# Crystals of space group Fmmm: density, entropy at 298 K, Poisson's ratio and linear thermal expansion coefficient at 300 K

Here are 6 crystals of space group Fmmm with their density, entropy at 298 K, Poisson's ratio and linear thermal expansion coefficient at 300 K. These values come from PBEsol calculations run in VASP 6.6.1.

| crystal | density (g/cm³) | entropy at 298 K (J/(K·mol of atoms)) | Poisson's ratio | linear thermal expansion at 300 K (×10⁻⁶/K) |
|---|---|---|---|---|
| SrPd2As2 | 7.696 | 41 | 0.322 | 16.6 |
| CaPd2P2 | 6.414 | 32 | 0.317 | 13.9 |
| TaW2 | 18.696 | 33 | 0.317 | 4.7 |
| TaMo2 | 12.905 | 30 | 0.316 | 5.1 |
| CaCu2Si2 | 4.695 | 28 | 0.259 | 12.7 |
| LaCu2Si2 | 6.445 | 30 | 0.239 | 10.8 |

Of all the entries, LaCu2Si2 has the lowest Poisson's ratio (0.239), while SrPd2As2 has the highest (0.322). Looking down the columns, crystals with a higher Poisson's ratio usually also show a higher entropy at 298 K. Compare CaCu2Si2 with LaCu2Si2. Although CaCu2Si2 has the higher Poisson's ratio, 0.259 against 0.239, its entropy at 298 K of 28 J/(K·mol of atoms) is lower than that of LaCu2Si2, 30 J/(K·mol of atoms).